In the table below are the minimum optical phonon frequency, bulk modulus and density of 8 crystals of space group R-3m that contain carbon. These values were not taken from elsewhere but calculated by us with PBE in the unnamed code.

| crystal | min. optical phonon at Γ (cm⁻¹) | bulk modulus (GPa) | density (g/cm³) |
|---|---|---|---|
| Ta5W2C7 | 43 | 334 | 14.625 |
| Zr3Ta2C5 | 82 | 262 | 9.446 |
| Nb5C2N3 | 90 | 294 | 7.982 |
| In2CN | 108 | 137 | 7.809 |
| ScNbC2 | 193 | 225 | 5.705 |
| Sc2CN | 211 | 173 | 3.959 |
| SiC | 199 | 191 | 3.001 |
| Al4SiC2 | 140 | 117 | 2.657 |

The highest minimum optical phonon frequency in the table belongs to Sc2CN (211 cm⁻¹), and the lowest to Ta5W2C7 (43 cm⁻¹). As the density becomes higher, the minimum optical phonon frequency generally becomes lower, though a few crystals may depart from this pattern. Against this trend, Sc2CN combines a higher density than Al4SiC2 (3.959 g/cm³ versus 2.657 g/cm³) with a minimum optical phonon frequency that is higher (211 cm⁻¹ versus 140 cm⁻¹).

With PBE, the calculated volumes are generally a little above the measured values, so the densities are somewhat underestimated.